For 13 crystals of two elements I computed the Poisson's ratio and transverse speed of sound with r2SCAN+SOC in VASP. The table gives the results. The mean atomic mass is not a calculated result but follows from the formula.

```
crystal     structure  mean atomic mass (u)  Poisson's ratio  transverse speed of sound (km/s)
AlF3        ReO3 type                  21.0           0.2475                               5.3
Mg2Si    antifluorite                  25.6           0.1611                               5.1
ScAl3      Cu3Au type                  31.5           0.1755                               5.0
TaP            I4_1md                 106.0           0.2544                               3.3
Si3As4          P-43m                  54.8           0.2163                               3.3
TaAs           I4_1md                 127.9           0.2690                               2.9
Ge3As4          P-43m                  73.9           0.2393                               2.6
InAs         wurtzite                  94.9           0.2872                               2.3
YPt3       Cu3Au type                 168.5           0.3155                               2.2
InSb         wurtzite                 118.3           0.2890                               2.0
ScIn3      Cu3Au type                  97.4           0.3275                               1.9
YPb3       Cu3Au type                 177.6           0.3956                               1.1
TlCl        rock salt                 119.9           0.3618                               1.1
```

As a tendency, the crystals whose transverse speed of sound is higher have a lower Poisson's ratio. Compared with ScAl3, AlF3 has a higher transverse speed of sound (5.3 km/s against 5.0 km/s) and still a Poisson's ratio that is higher (0.2475 against 0.1755). At the top of the range in Poisson's ratio is YPb3 with 0.3956, at the bottom Mg2Si with 0.1611.